Summary of computed band gap and volume per atom for crystals of space group I-4m2 that contain nitrogen

Listed below are the band gap and volume per atom of 8 crystals of space group I-4m2 that contain nitrogen, each computed at the PBE+D3 level with CP2K.

| crystal | band gap (eV) | volume per atom (Å³) |
|---|---|---|
| Ca4SbBr2N | 1.5 | 26.68 |
| Ga4InN5 | 0.9 | 12.49 |
| Cd4SbBr2N | 0.0 | 24.30 |
| Al2InP2N | 0.3 | 17.84 |
| Al2SbP2N | 0.0 | 18.44 |
| Zn4SbBr2N | 0.0 | 19.85 |
| Ga3As2N | 0.0 | 18.94 |
| Al2GaP2N | 0.4 | 16.45 |

No clear relation between the band gap and the volume per atom was found in this table.

It should be kept in mind that PBE+D3 tends to give band gaps below the measured values.